**Calculated band gaps for a set of crystals of space group P1**

Below are r2SCAN values of band gaps for 16 crystals of space group P1, obtained with VASP. The calculations use structures previously relaxed with PBEsol. The mean atomic mass is not a calculated result but follows from the formula.

| crystal | band gap (eV) | mean atomic mass (u) |
|---|---|---|
| Al3Pd2Pt2Ge | 0.000 | 94.6 |
| SiSn3 | 0.000 | 96.1 |
| Rb2ZnCdH4I6O2 | 3.300 | 71.6 |
| In12BiSb2As3P6 | 0.000 | 93.4 |
| Al3GaIn8P12 | 1.612 | 60.0 |
| Ga12BiSb2As3P6 | 0.146 | 70.8 |
| Na8GeSnO6 | 2.082 | 29.5 |
| Al12BiSb2As3P6 | 0.870 | 49.5 |
| Ba4SiGe3O12 | 4.345 | 49.4 |
| CdGeAsP | 0.000 | 72.7 |
| GeSnSb2Te5 | 0.000 | 119.2 |
| Na2CaZrO4 | 3.882 | 30.2 |
| Sn6TeSe3S4 | 0.000 | 86.1 |
| Pd4TeSeS6 | 0.000 | 68.7 |
| ScInSiGeO7 | 4.024 | 33.9 |
| ZrSiGeSnO8 | 3.850 | 36.6 |

In the series Al12BiSb2As3P6 0.870 eV, Ga12BiSb2As3P6 0.146 eV, In12BiSb2As3P6 0.000 eV, the band gap decreases steadily. Where the band gap is larger, the mean atomic mass is usually lower. Counter to this, the mean atomic mass of Ba4SiGe3O12 (49.4 u) is higher than that of Na8GeSnO6 (29.5 u), although Ba4SiGe3O12 has the larger band gap (4.345 eV against 2.082 eV). A further exception is Rb2ZnCdH4I6O2: its band gap is larger than that of Al12BiSb2As3P6 (3.300 eV vs. 0.870 eV), yet its mean atomic mass is higher (71.6 u vs. 49.5 u). The 6 crystals that contain oxygen have a mean band gap of 3.580 eV, against 0.263 eV for the rest.